This table contains calculated values of surface energy and density of states near the Fermi level for 7 films that contain silicon. All calculations were done in VASP using PBE.

\begin{tabular}{lrrrr}
\hline
crystal & crystal structure & film & surface energy (J/m²) & DOS within 0.2 eV of the Fermi level (states/eV per atom) \\
\hline
Al4SiC2(11-20) & R-3m & 8.9 Å & 1.114 & 0.07 \\
ZrSi(010) & Cmcm & 14.9 Å & 2.001 & 0.69 \\
Co2NiSi6(101) & I4/mmm & 7.4 Å & 1.558 & 0.46 \\
WSiGe(010) & Fmm2 & 20.9 Å & 1.888 & 0.45 \\
Ni2Si(110) & antifluorite & 5.6 Å & 1.512 & 0.38 \\
TaWSi4(100) & C2/m & 8.0 Å & 2.132 & 0.59 \\
ScNiSi(010) & Pnma & 4.0 Å & 1.769 & 0.56 \\
\hline
\end{tabular}

- Of all crystals in the table, TaWSi4(100) has the highest surface energy, at 2.132 J/m². Al4SiC2(11-20) has the lowest, at 1.114 J/m².
- The surface energy and the density of states near the Fermi level tend to increase together: crystals with a higher surface energy mostly have a higher density of states near the Fermi level.
- WSiGe(010) has a higher surface energy than Co2NiSi6(101) (1.888 J/m² against 1.558 J/m²), but its density of states near the Fermi level is lower (0.45 states/eV per atom against 0.46 states/eV per atom).